Effective hole mass and minimum direct gap across crystals that contain silicon, calculated values

For 9 crystals that contain silicon I calculated the effective hole mass and minimum direct gap with PBEsol in SIESTA 5.4.2. The results are in the table that follows. I did not relax the structures in this step. They had been relaxed with r2SCAN beforehand.

| crystal | hole mass (mₑ) | minimum direct gap (eV) |
|---|---|---|
| HfSi3O8 (P3m1) | 1.570 | 4.94 |
| ZrSiO4 (Pmmm) | 2.287 | 1.19 |
| Si3SnO8 (P3m1) | 1.957 | 3.25 |
| Hf2SiGeO8 (Cmm2) | 2.041 | 2.64 |
| La2Si2O7 (P2_1/m) | 1.886 | 4.88 |
| Si3Ge2SnN8 (Pm) | 1.262 | 2.66 |
| K3SiH7 (P4/mbm) | 1.738 | 2.91 |
| Hf2SiSnO8 (Pmmm) | 2.114 | 1.81 |
| Hf2SiSnO8 (Cmm2) | 1.938 | 2.78 |

I find the largest effective hole mass for ZrSiO4, 2.287 mₑ, and the smallest effective hole mass for Si3Ge2SnN8, 1.262 mₑ. The data show an inverse link between minimum direct gap and effective hole mass, although some crystals may not follow it. An example against the trend: Si3SnO8 has a larger minimum direct gap than Si3Ge2SnN8, 3.25 eV compared with 2.66 eV, and still a larger effective hole mass, 1.957 mₑ compared with 1.262 mₑ. A close match in minimum direct gap does not mean a close match in effective hole mass. Hf2SiGeO8 (2.64 eV) and Si3Ge2SnN8 (2.66 eV) show this, with effective hole masses of 2.041 mₑ and 1.262 mₑ.